This table covers 14 crystals of space group Cm. It shows the density and volume per atom of each. The values were computed with r2SCAN, using VASP 6.6.1.

```json
[
  {"crystal": "Al2In4SbP5", "density (g/cm³)": 4.33, "volume per atom (Å³)": 25.23},
  {"crystal": "TaNbMo4P6", "density (g/cm³)": 7.83, "volume per atom (Å³)": 14.90},
  {"crystal": "HfNb5C3N3", "density (g/cm³)": 8.90, "volume per atom (Å³)": 11.21},
  {"crystal": "Zn2Cd3HgSe6", "density (g/cm³)": 5.88, "volume per atom (Å³)": 26.87},
  {"crystal": "Ta2AsP", "density (g/cm³)": 11.72, "volume per atom (Å³)": 16.57},
  {"crystal": "Mg2ZnCd2O5", "density (g/cm³)": 5.16, "volume per atom (Å³)": 13.47},
  {"crystal": "Mg3Zn3Se5S", "density (g/cm³)": 4.04, "volume per atom (Å³)": 23.84},
  {"crystal": "Si3Ge", "density (g/cm³)": 3.02, "volume per atom (Å³)": 21.54},
  {"crystal": "Hf2Ti2SeS7", "density (g/cm³)": 4.81, "volume per atom (Å³)": 21.76},
  {"crystal": "ZrSnPb2S6", "density (g/cm³)": 4.88, "volume per atom (Å³)": 27.78},
  {"crystal": "Si2Ge2Sn", "density (g/cm³)": 4.47, "volume per atom (Å³)": 23.78},
  {"crystal": "In2AsP", "density (g/cm³)": 5.14, "volume per atom (Å³)": 27.08},
  {"crystal": "TaNbBiAs", "density (g/cm³)": 11.50, "volume per atom (Å³)": 20.14},
  {"crystal": "Sc2TiGeO7", "density (g/cm³)": 3.78, "volume per atom (Å³)": 12.86}
]
```

The density ranges from 3.02 g/cm³ to 11.72 g/cm³. The low end is Si3Ge. The high end is Ta2AsP. In this table, the density and the volume per atom show no clear relation. The density follows from two numbers. One is the mean atomic mass in u. The other is the volume per atom in Å³. Their ratio times 1.6605 is the density in g/cm³. Compare Mg2ZnCd2O5 with In2AsP. Their densities are close, 5.16 g/cm³ and 5.14 g/cm³. Their volumes per atom are not, 13.47 Å³ and 27.08 Å³. Consider the 3 crystals that contain tantalum. On average their density is 10.35 g/cm³. The other crystals average 4.95 g/cm³.